Here are 9 point defects in crystals that contain cobalt with their maximum atomic spin moment and density of states near the Fermi level, all calculated with r2SCAN in the unnamed code. These values use structures that I first relax with PBE.

| crystal | crystal structure | defect | max. spin moment of an atom (μB) | DOS within 0.4 eV of the Fermi level (states/eV per atom) |
|---|---|---|---|---|
| Al2CoCu | P4/mmm | Al-on-Cu antisite, cell of 32 atoms | 0.8 | 0.24 |
| CoNi3O4 | Cmmm | Ga-doped, cell of 32 atoms | 2.4 | 0.27 |
| Cd2Co3Cu3N2 | P-4m2 | 16.7% Mn | 2.9 | 0.40 |
| Co9S8 | Fm-3m | Co-on-S antisite (4-fold site), cell of 34 atoms | 2.2 | 0.44 |
| ScTaCo2 | P4/mmm | H interstitial, cell of 33 atoms | 1.4 | 0.49 |
| Fe4Co3Ni | I4/mmm | Ni vacancy, cell of 31 atoms | 3.1 | 0.56 |
| MnFe2Co | P2/m | 6.25% Ni | 3.3 | 0.60 |
| Fe4CoNi3 | Cmmm | Ni vacancy (next to 2 Co, 8 Fe and 2 Ni), cell of 31 atoms | 3.0 | 0.76 |
| FeCoNi | P3m1 | Fe vacancy, cell of 26 atoms | 2.9 | 0.94 |

The maximum atomic spin moment is largest for MnFe2Co with 6.25% Ni, at 3.3 μB, and smallest for the Al-on-Cu antisite in Al2CoCu, at 0.8 μB. On the whole, the maximum atomic spin moment rises with the density of states near the Fermi level: where the density of states near the Fermi level is higher, the maximum atomic spin moment tends to be larger too. Against this tendency, the Fe vacancy in FeCoNi has a higher density of states near the Fermi level than the Ni vacancy in Fe4Co3Ni (0.94 states/eV per atom against 0.56 states/eV per atom) and yet a smaller maximum atomic spin moment (2.9 μB against 3.1 μB). The crystals that contain iron (4 of them) have a mean maximum atomic spin moment of 3.1 μB, the others one of 1.9 μB.